Using the unnamed code with PBEsol, we computed the mean nearest-neighbour distance, Debye temperature and elastic constant C12 of 8 crystals that contain platinum. The table gives the values.

<table>
<tr><th>crystal</th><th>mean nearest-neighbour distance (Å)</th><th>elastic Debye temperature (K)</th><th>C12 (GPa)</th></tr>
<tr><td>YPtBi (half-Heusler)</td><td>2.879</td><td>231.6</td><td>68</td></tr>
<tr><td>LiPt8 (I4/mmm)</td><td>2.688</td><td>307.7</td><td>153</td></tr>
<tr><td>FePdPt2 (P4/mmm)</td><td>2.718</td><td>322.4</td><td>210</td></tr>
<tr><td>AlCuPt2 (P3m1)</td><td>2.556</td><td>322.6</td><td>155</td></tr>
<tr><td>Pt2RhIr (P3m1)</td><td>2.681</td><td>323.8</td><td>219</td></tr>
<tr><td>MgTaPt2 (P4/mmm)</td><td>2.783</td><td>327.9</td><td>80</td></tr>
<tr><td>Ti2Pt2SiGe (R3m)</td><td>2.525</td><td>348.1</td><td>128</td></tr>
<tr><td>Al6Co3PtRu2 (P4/mmm)</td><td>2.500</td><td>504.4</td><td>169</td></tr>
</table>

The mean nearest-neighbour distance was largest for YPtBi (2.879 Å) and smallest for Al6Co3PtRu2 (2.500 Å). Crystals with a higher Debye temperature mostly had a smaller mean nearest-neighbour distance, though not in every case. MgTaPt2 and LiPt8 went against the tendency. The Debye temperature was higher for MgTaPt2 (327.9 K) than for LiPt8 (307.7 K), while the mean nearest-neighbour distance of MgTaPt2 (2.783 Å) was larger than that of LiPt8 (2.688 Å).